The following table contains surface energy and electron affinity for 10 films with (11-20) faces. The values were calculated with VASP at the PBEsol level.

| crystal | crystal structure | film | surface energy (J/m²) | electron affinity (eV) |
|---|---|---|---|---|
| HfTa2O6(11-20) | P-3m1 | 5.4 Å | 1.533 | 3.08 |
| GaSiO3(11-20) | P-31m | 7.0 Å | 1.217 | 4.13 |
| La2O3(11-20) | P-3m1 | 7.8 Å | 1.071 | 1.21 |
| CdPbS2(11-20) | R-3m | 6.0 Å | 0.579 | 4.19 |
| Ga2In2SbAs3(11-20) | R3m | 6.4 Å | 0.577 | 4.66 |
| In3AsPN(11-20) | P3m1 | 6.0 Å | 0.558 | 4.53 |
| Li2HCl(11-20) | R-3m | 11.6 Å | 0.324 | 1.76 |
| Zn5Te4Se(11-20) | R3m | 8.5 Å | 0.314 | 3.52 |
| AgInTe2(11-20) | R3m | 8.8 Å | 0.231 | 4.39 |
| AgBiS2(11-20) | R-3m | 4.1 Å | 0.182 | 3.19 |

No systematic connection is found between the surface energy and the electron affinity of the crystals listed. Averaged over the 3 crystals that contain indium, the electron affinity is 4.53 eV. For the other crystals the average is 3.01 eV. Among the crystals listed, Ga2In2SbAs3(11-20) has the largest electron affinity, at 4.66 eV, and La2O3(11-20) the smallest, at 1.21 eV.